**A table of calculated electron affinity and effective hole mass for sheets that contain sulfur**

The table lists the electron affinity and effective hole mass of 8 sheets that contain sulfur, calculated with PBE+D3(BJ) in the unnamed code.

```json
[
  {"crystal": "ZrHf2TiS8", "form": "3 layers", "electron affinity (eV)": 5.62, "hole mass (mₑ)": 0.233},
  {"crystal": "ZrHf2Se4S2", "form": "2 layers", "electron affinity (eV)": 5.17, "hole mass (mₑ)": 0.184},
  {"crystal": "PtSnSe2S2", "form": "3 layers", "electron affinity (eV)": 4.88, "hole mass (mₑ)": 0.320},
  {"crystal": "SnS2", "form": "single layer", "electron affinity (eV)": 5.19, "hole mass (mₑ)": 0.462},
  {"crystal": "SiS2", "form": "2 layers", "electron affinity (eV)": 3.25, "hole mass (mₑ)": 1.190},
  {"crystal": "MoS2", "form": "single layer", "electron affinity (eV)": 4.14, "hole mass (mₑ)": 0.577},
  {"crystal": "WS2", "form": "2 layers", "electron affinity (eV)": 3.91, "hole mass (mₑ)": 0.878},
  {"crystal": "BiSbS3", "form": "2 layers", "electron affinity (eV)": 5.17, "hole mass (mₑ)": 0.798}
]
```

Among these crystals, the electron affinity was largest for ZrHf2TiS8, with 5.62 eV, and smallest for SiS2, with 3.25 eV. In general, a larger effective hole mass went together with a smaller electron affinity, although not in every case. Against this tendency, the effective hole mass of SnS2 (0.462 mₑ) exceeded that of ZrHf2Se4S2 (0.184 mₑ), while the electron affinity of SnS2, at 5.19 eV, was larger than that of ZrHf2Se4S2, at 5.17 eV.